**Bulk modulus and elastic constant C44 for crystals of four elements, as calculated**

Calculations with PBEsol in VASP 6.6.1 give the bulk modulus and elastic constant C44 for the 9 crystals of four elements in the table below.

```
crystal             bulk modulus (GPa)  C44 (GPa)
YSc2AlN4 (I4/mmm)                201.5     146.75
Nb2Cr2CN (P4mm)                  298.8     127.09
Rb2NbBiO6 (Fm-3m)                142.4      84.60
SrHf2CdO6 (Fm-3m)                177.9      64.96
ZrTiPd2Sn2 (P-4m2)               132.2      63.07
LiGaInPt (F-43m)                 105.9      43.50
ZnGeAsP (P3m1)                    69.6      26.45
KLiTa2O6 (R3)                     54.6      12.01
KYCdN2 (P-4m2)                    43.6       4.85
```

On the whole, the bulk modulus is higher where the elastic constant C44 is higher, although this is a tendency and not a strict rule. One exception: YSc2AlN4 has a higher elastic constant C44 than Nb2Cr2CN (146.75 GPa against 127.09 GPa), while its bulk modulus is lower (201.5 GPa against 298.8 GPa). The bulk modulus is highest for Nb2Cr2CN, at 298.8 GPa, and lowest for KYCdN2, at 43.6 GPa.

These calculations say nothing about whether each crystal can be made. Several are known only on paper.